## Crystals that contain germanium: formation energy, mean nearest-neighbour distance and density

This table gives the formation energy, mean nearest-neighbour distance and density of 8 crystals that contain germanium. The figures were calculated, using r2SCAN within the unnamed code. The mean atomic mass in the table is not a calculated result. It follows directly from the chemical formula.

```json
[
  {"crystal": "GeSnTeSe (P4/mmm)", "formation energy (eV/atom)": -0.109, "mean atomic mass (u)": 99.5, "mean nearest-neighbour distance (Å)": 2.9824, "density (g/cm³)": 6.01},
  {"crystal": "Sr6GeSnO2 (Pmma)", "formation energy (eV/atom)": -1.640, "mean atomic mass (u)": 74.9, "mean nearest-neighbour distance (Å)": 2.7477, "density (g/cm³)": 4.70},
  {"crystal": "Zr3TiSi4Ge4 (C222)", "formation energy (eV/atom)": -0.487, "mean atomic mass (u)": 60.4, "mean nearest-neighbour distance (Å)": 2.6527, "density (g/cm³)": 5.98},
  {"crystal": "ZrTiSi3Ge (C222)", "formation energy (eV/atom)": -0.467, "mean atomic mass (u)": 49.3, "mean nearest-neighbour distance (Å)": 2.6187, "density (g/cm³)": 5.19},
  {"crystal": "TaGaGe2 (P6_3mc)", "formation energy (eV/atom)": 0.359, "mean atomic mass (u)": 99.0, "mean nearest-neighbour distance (Å)": 2.5617, "density (g/cm³)": 8.56},
  {"crystal": "Hf2Si4Ge5C (P3m1)", "formation energy (eV/atom)": 0.358, "mean atomic mass (u)": 70.4, "mean nearest-neighbour distance (Å)": 2.3064, "density (g/cm³)": 6.16},
  {"crystal": "BeCu2GeSe4 (I-4)", "formation energy (eV/atom)": -0.456, "mean atomic mass (u)": 65.6, "mean nearest-neighbour distance (Å)": 2.3041, "density (g/cm³)": 5.38},
  {"crystal": "Ge2Sn2C (Cm)", "formation energy (eV/atom)": 0.512, "mean atomic mass (u)": 78.9, "mean nearest-neighbour distance (Å)": 2.2644, "density (g/cm³)": 6.00}
]
```

For the formation energy, the extremes are Ge2Sn2C (0.512 eV/atom) and Sr6GeSnO2 (−1.640 eV/atom), the former being the highest and the latter the lowest. As a general trend, a crystal with a higher formation energy tends to have a higher density too. The trend does not hold for Ge2Sn2C and Hf2Si4Ge5C. Although the formation energy of Ge2Sn2C is higher (0.512 eV/atom against 0.358 eV/atom), its density of 6.00 g/cm³ is lower than the 6.16 g/cm³ of Hf2Si4Ge5C. The formation energy hardly separates TaGaGe2 (0.359 eV/atom) from Hf2Si4Ge5C (0.358 eV/atom). The density, by contrast, does: 8.56 g/cm³ against 6.16 g/cm³.